Exercise on crystals of the WC type: Fermi velocity and density of states near the Fermi level

For this exercise we calculated the Fermi velocity and density of states near the Fermi level of 6 crystals of the WC type with r2SCAN, using GPAW 26.7.0, and collected the results in the table. The structures used here were not relaxed with the same method: they had been relaxed with PBE beforehand. Unlike the other values, the mean atomic mass needs no calculation beyond the formula.

| crystal | mean Fermi velocity (×10⁵ m/s) | mean atomic mass (u) | DOS within 0.2 eV of the Fermi level (states/eV per atom) |
|---|---|---|---|
| AlSn | 13.01 | 72.85 | 0.374 |
| MoP | 6.29 | 63.46 | 0.380 |
| InP | 8.50 | 72.90 | 0.466 |
| HfN | 3.33 | 96.25 | 0.790 |
| CuRh | 3.68 | 83.23 | 1.035 |
| NiPt | 2.92 | 126.89 | 1.249 |

The Fermi velocity ranges from 2.92 ×10⁵ m/s for NiPt to 13.01 ×10⁵ m/s for AlSn. Compare the density of states near the Fermi level with the Fermi velocity: where the first is higher, the second is usually lower.

The tendency does not hold for InP and MoP. The density of states near the Fermi level of InP is higher, 0.466 states/eV per atom against 0.380 states/eV per atom, but its Fermi velocity, 8.50 ×10⁵ m/s, is higher than that of MoP, 6.29 ×10⁵ m/s. AlSn (0.374 states/eV per atom) and MoP (0.380 states/eV per atom) are close in density of states near the Fermi level, yet they stand well apart in Fermi velocity, at 13.01 ×10⁵ m/s and 6.29 ×10⁵ m/s.